We computed defect formation energy and maximum shift of a host atom with r2SCAN+rVV10 in the unnamed plane-wave code for 6 point defects in crystals that contain sodium, and the table gives the results.

```
crystal	crystal structure	defect	defect formation energy (eV)	max. shift of a host atom (Å)
Na6MnCl8	Fm-3m	Cl vacancy (5-fold site), cell of 29 atoms	4.74	0.1
Na2O	antifluorite	O vacancy, cell of 47 atoms	5.41	0.1
Na2BrCl	R-3m	Na vacancy, cell of 27 atoms	4.92	0.1
NaFeAs	P4/nmm	H interstitial, cell of 25 atoms	0.44	0.2
Na2PtC2	P-3m1	C vacancy, cell of 29 atoms	4.03	0.3
Na7Al3O8	P-1	Li interstitial, cell of 37 atoms	1.31	1.4
```

As a rule, crystals with a higher defect formation energy here have a smaller maximum shift of a host atom, though not every pair follows it. Look at the C vacancy in Na2PtC2 and the H interstitial in NaFeAs to see that the rule is not strict: the C vacancy in Na2PtC2 has a higher defect formation energy (4.03 eV against 0.44 eV), but a larger maximum shift of a host atom (0.3 Å against 0.2 Å).

All defects here are neutral. Their energies refer to atoms exchanged with the pure elements.